### Density of states near the Fermi level and Fermi velocity of crystals of three elements

Listed: 7 crystals of three elements, with their density of states near the Fermi level and Fermi velocity from r2SCAN calculations in the unnamed code. Structures: relaxed with PBE before these calculations. The mean atomic mass is not a calculated result. It follows from the formula.

| crystal | structure | DOS within 0.2 eV of the Fermi level (states/eV per atom) | mean atomic mass (u) | mean Fermi velocity (×10⁵ m/s) |
|---|---|---|---|---|
| NiCuRu | Fmm2 | 1.4 | 74.4 | 2.746 |
| MnFeCo | I4mm | 0.7 | 56.6 | 3.619 |
| Cu2TeSe | P-6m2 | 0.6 | 83.4 | 6.138 |
| VFeB2 | Amm2 | 0.5 | 32.1 | 3.111 |
| NbWMo2 | Cmm2 | 0.4 | 117.2 | 7.167 |
| Cd2PdPt | C2/m | 0.4 | 131.6 | 7.004 |
| Ag2SnBi | P-6m2 | 0.4 | 135.9 | 10.643 |

Fermi velocity: maximum 10.643 ×10⁵ m/s (Ag2SnBi), minimum 2.746 ×10⁵ m/s (NiCuRu). Fermi velocity and mean atomic mass mostly rise together: a higher Fermi velocity usually means a higher mean atomic mass. An exception: the Fermi velocity of MnFeCo is higher than that of NiCuRu (3.619 ×10⁵ m/s against 2.746 ×10⁵ m/s), but its mean atomic mass is lower (56.6 u against 74.4 u).